Using VASP with r2SCAN, I obtained maximum atomic spin moment and mean nearest-neighbour distance for 12 crystals that contain tin. These are listed in the table.

```json
[
  {"crystal": "Sr2CrSnO6 (Fm-3m)", "max. spin moment of an atom (μB)": 2.1, "mean nearest-neighbour distance (Å)": 2.103},
  {"crystal": "MnAu2Sn (Heusler)", "max. spin moment of an atom (μB)": 4.2, "mean nearest-neighbour distance (Å)": 2.895},
  {"crystal": "SrCaCo8Sn4 (I422)", "max. spin moment of an atom (μB)": 1.8, "mean nearest-neighbour distance (Å)": 2.577},
  {"crystal": "InNi3Cu3Sn (Pmm2)", "max. spin moment of an atom (μB)": 0.4, "mean nearest-neighbour distance (Å)": 2.432},
  {"crystal": "Ni20Sn3B6 (Fm-3m)", "max. spin moment of an atom (μB)": 0.1, "mean nearest-neighbour distance (Å)": 2.137},
  {"crystal": "MgMn6GeSn5 (P6mm)", "max. spin moment of an atom (μB)": 3.7, "mean nearest-neighbour distance (Å)": 2.773},
  {"crystal": "Fe2CoSn (F-43m)", "max. spin moment of an atom (μB)": 2.9, "mean nearest-neighbour distance (Å)": 2.587},
  {"crystal": "InCuSn2O6 (Amm2)", "max. spin moment of an atom (μB)": 0.1, "mean nearest-neighbour distance (Å)": 2.019},
  {"crystal": "InNi3Au3Sn (Pmm2)", "max. spin moment of an atom (μB)": 0.6, "mean nearest-neighbour distance (Å)": 2.537},
  {"crystal": "Sr2RuSnO6 (Fm-3m)", "max. spin moment of an atom (μB)": 1.4, "mean nearest-neighbour distance (Å)": 2.157},
  {"crystal": "Mn2AlGaSn2 (P4mm)", "max. spin moment of an atom (μB)": 3.5, "mean nearest-neighbour distance (Å)": 2.692},
  {"crystal": "MnCu2Sn (Cmcm)", "max. spin moment of an atom (μB)": 3.9, "mean nearest-neighbour distance (Å)": 2.671}
]
```

In most cases I see a larger mean nearest-neighbour distance go along with a larger maximum atomic spin moment. This does not hold for Sr2CrSnO6 and InNi3Cu3Sn. Although Sr2CrSnO6 has the larger maximum atomic spin moment (2.1 μB against 0.4 μB), its mean nearest-neighbour distance of 2.103 Å is smaller than that of InNi3Cu3Sn, 2.432 Å. The mean maximum atomic spin moment is 3.8 μB for the 4 crystals that contain manganese and 1.2 μB for those that do not.

I note that calculations like these cannot tell which of the crystals can be made. Some of them exist only on paper.